For 10 crystals that contain phosphorus we calculated the mean nearest-neighbour distance and formation energy with PBE, using GPAW 26.7.0. The results are collected in the table below. The column for mean atomic mass requires no calculation, since it is fixed by the formula of each crystal.

```
crystal,mean atomic mass (u),mean nearest-neighbour distance (Å),formation energy (eV/atom)
SrSnP (P4/nmm),79.1,2.6784,-0.76
TiTa3P4 (Pm-3m),89.3,2.5255,-0.62
Al3PN2 (Cmc2_1),23.3,1.9984,-0.98
YAl3P4 (Cm),36.7,2.4241,-0.66
CuGeP2 (I-42d),49.5,2.3000,-0.06
Al2AsP (P3m1),40.0,2.4146,-0.55
B6As2PN3 (P31m),24.0,1.7211,0.05
Nb5P6 (P6_3/mcm),59.1,2.5084,-0.71
RbSbP2 (Fd-3m),67.3,3.0556,0.49
AlSbAsP (P3m1),63.7,2.5129,-0.12
```

The mean atomic mass and the mean nearest-neighbour distance broadly increase together across the table. TiTa3P4 and RbSbP2 depart from this pattern: with 89.3 u against 67.3 u, TiTa3P4 has the higher mean atomic mass, yet its mean nearest-neighbour distance of 2.5255 Å is smaller than the 3.0556 Å found for RbSbP2.